### Calculated electron affinity and band gap for films that contain bromine

The table below lists the electron affinity and band gap of 12 films that contain bromine, all calculated with PBE in CP2K. The crystal structures had been relaxed beforehand with PBEsol.

| crystal | crystal structure | film | electron affinity (eV) | band gap (eV) |
|---|---|---|---|---|
| GaAgBrN(11-20) | R3m | 10.0 Å | 5.491 | 0.727 |
| Si2Ge2Br(010) | – | 13 Å, H-capped, Br at the surface | 4.913 | 0.334 |
| Si3GeBr(010) | – | 13 Å, H-capped, Br at the surface | 4.698 | 0.621 |
| Cs2TiBr2Cl4(110) | Imm2 | 12.0 Å | 4.394 | 1.791 |
| LiCrPBr(11-20) | P3m1 | 5.3 Å | 4.388 | 0.363 |
| Si4Br(111) | – | 13 Å, H-capped, Br at the surface | 4.367 | 0.906 |
| SrCaPBr(110) | P4/mmm | 12.3 Å | 2.579 | 0.763 |
| LiBr(10-10) | wurtzite | 10.7 Å | 2.153 | 4.928 |
| Li2BrCl(11-20) | P3m1 | 8.0 Å | 2.086 | 5.327 |
| Li4BrCl3(010) | C2/m | 7.3 Å | 1.860 | 4.871 |
| SrBrF(100) | P4/nmm | 6.3 Å | 1.692 | 3.866 |
| Cs2NaBr3(11-20) | P-3m1 | 9.5 Å | 1.653 | 3.850 |

Li2BrCl(11-20) gave the largest band gap of all the crystals listed (5.327 eV), and Si2Ge2Br(010) gave the smallest band gap (0.334 eV). The electron affinity and the band gap mostly ran in opposite directions: crystals with a larger electron affinity generally showed a smaller band gap. Against this tendency, LiBr(10-10) had a larger electron affinity than Cs2NaBr3(11-20) (2.153 eV against 1.653 eV) but a band gap that was larger (4.928 eV against 3.850 eV). We compared the 3 crystals that contain silicon with the rest: their mean band gap was 0.620 eV, compared with 2.943 eV for the others.